# Minimum direct gap, density and mean nearest-neighbour distance for a set of crystals of two elements

We calculated the minimum direct gap, density and mean nearest-neighbour distance for 9 crystals of two elements and collected the results in the table below. The method was AM05, and the program was SIESTA 5.4.2. The mean atomic mass depended only on the formula, so it was not part of the calculated results.

| crystal | structure | minimum direct gap (eV) | density (g/cm³) | mean atomic mass (u) | mean nearest-neighbour distance (Å) |
|---|---|---|---|---|---|
| CsI | CsCl type | 3.92 | 4.5 | 129.9 | 3.970 |
| AlSb | zinc blende | 1.51 | 4.2 | 74.4 | 2.682 |
| LaF3 | ReO3 type | 7.12 | 3.2 | 49.0 | 2.332 |
| ZrO2 | Pca2_1 | 3.88 | 6.0 | 41.1 | 2.069 |
| GeO2 | P6_222 | 2.82 | 3.5 | 34.9 | 1.761 |
| TiO2 | Pbcn | 2.69 | 4.3 | 26.6 | 1.870 |
| TiO2 | C2/m | 2.95 | 3.7 | 26.6 | 1.853 |
| Si3N4 | Fd-3m | 3.24 | 4.0 | 20.0 | 1.811 |
| LiC | Immm | 3.22 | 1.3 | 9.5 | 1.743 |

The mean nearest-neighbour distance and the mean atomic mass tended to move together. Crystals whose mean nearest-neighbour distance was larger mostly had a mean atomic mass that was higher. The trend did not hold for every pair. TiO2 (Pbcn) had the larger mean nearest-neighbour distance (1.870 Å against 1.761 Å), yet its mean atomic mass (26.6 u) was lower than that of GeO2 (34.9 u).